The table below gives the Young's modulus, density and Debye temperature of 19 crystals that contain vanadium, all calculated with SevenNet-0 in SevenNet.

```
crystal        structure  Young's modulus (GPa)  density (g/cm³)  elastic Debye temperature (K)
Ta3VC4             Pm-3m                  327.7           12.290                            477
Ta2VCN2             P3m1                  248.5           11.768                            426
Ta2NbVN4            Amm2                  354.5           10.960                            530
HfTa2V4N7           C2/m                  189.0            9.971                            408
TaNbVN3              P-6                  154.7            9.258                            371
Hf2Ti2VN5            R3m                  227.3            9.191                            464
HfVB2             P4/mmm                  249.7            8.476                            485
VBi2SbO8             P-1                  135.7            7.410                            374
V6GeSn              Pm-3                  132.2            7.153                            359
Ti4V4Mn4FeCo3       I4mm                  117.4            7.088                            353
VCr5Si2            P-4m2                  153.6            6.496                            433
V10Si3Sn3          P-62m                  130.5            6.491                            369
Ba3V2CdO9          P-3m1                  121.0            6.095                            379
V4GaTe8            F-43m                   26.2            6.022                            148
V6CN2               P312                  198.9            6.003                            532
V5CrSi2            P-4m2                  155.0            5.904                            445
HfTi2VO8              Cm                  131.1            4.864                            450
VSn3TeS7             R3m                   36.7            4.336                            207
TiVSi4              F222                  158.7            4.332                            519
```

Crystals with a higher Young's modulus tend to have a higher Debye temperature as well, although the relation is not strict. One exception is Ta3VC4: its Young's modulus of 327.7 GPa is higher than the 198.9 GPa of V6CN2, but its Debye temperature, 477 K, is lower than that of V6CN2, 532 K.